**Results for films that contain arsenic: minimum direct gap and electron affinity**

Calculations with rSCAN in GPAW give the minimum direct gap and electron affinity of 7 films that contain arsenic, collected in the table. These calculations start from structures relaxed with r2SCAN.

```
crystal         crystal structure                     film  minimum direct gap (eV)  electron affinity (eV)
AlGa3As3P(010)                 Cm                    9.9 Å                    1.458                   4.310
In2AsP(11-20)                 R3m                    8.4 Å                    1.343                   4.012
In2AsN(100)                Pmn2_1                    7.8 Å                    1.011                   4.391
Al3SbAs2(110)                   –  12 Å, Sb at the surface                    1.226                   4.283
Al3As2N(110)                    –   12 Å, N at the surface                    0.219                   4.565
Al3As2P(110)                    –   12 Å, P at the surface                    1.911                   4.325
AlAs(10-10)              wurtzite                   10.5 Å                    2.075                   3.745
```

- Crystals with a larger electron affinity tend to have a smaller minimum direct gap.
- Compared with In2AsP(11-20), Al3As2P(110) has a larger electron affinity, 4.325 eV against 4.012 eV, and nevertheless a larger minimum direct gap, 1.911 eV against 1.343 eV.
- The largest minimum direct gap belongs to AlAs(10-10) (2.075 eV), the smallest to Al3As2N(110) (0.219 eV).